**Computed density and mean nearest-neighbour distance, crystals of space group P2_1/m that contain oxygen**

Listed below are 9 crystals of space group P2_1/m that contain oxygen with their density and mean nearest-neighbour distance. All values were calculated with rVV10, using the unnamed plane-wave code.

| crystal | density (g/cm³) | mean nearest-neighbour distance (Å) |
|---|---|---|
| V2O5 | 3.70 | 1.710 |
| AgCNO | 4.14 | 1.432 |
| MoO3 | 4.63 | 1.777 |
| MoTeO6 | 5.19 | 1.846 |
| ZnGeO2 | 5.24 | 1.955 |
| ZnSnO2 | 5.59 | 2.051 |
| ReMoO6 | 6.24 | 1.811 |
| PbSeO3 | 6.80 | 1.905 |
| ZnPbO2 | 7.34 | 2.055 |

At the top of the range in density stands ZnPbO2, with 7.34 g/cm³. At the bottom stands V2O5, with 3.70 g/cm³. The tendency is for the mean nearest-neighbour distance to be larger in crystals whose density is higher. ReMoO6 and ZnGeO2 are an exception. The density of ReMoO6, 6.24 g/cm³, exceeds that of ZnGeO2, 5.24 g/cm³, yet the mean nearest-neighbour distance of ReMoO6 is smaller: 1.811 Å against 1.955 Å. A further exception is PbSeO3 against ZnSnO2. Its density is higher, 6.80 g/cm³ to 5.59 g/cm³, but its mean nearest-neighbour distance, 1.905 Å, is smaller than the 2.051 Å of ZnSnO2. ZnGeO2 5.24 g/cm³, ZnSnO2 5.59 g/cm³, ZnPbO2 7.34 g/cm³: with one element going down the group, the density increases each time.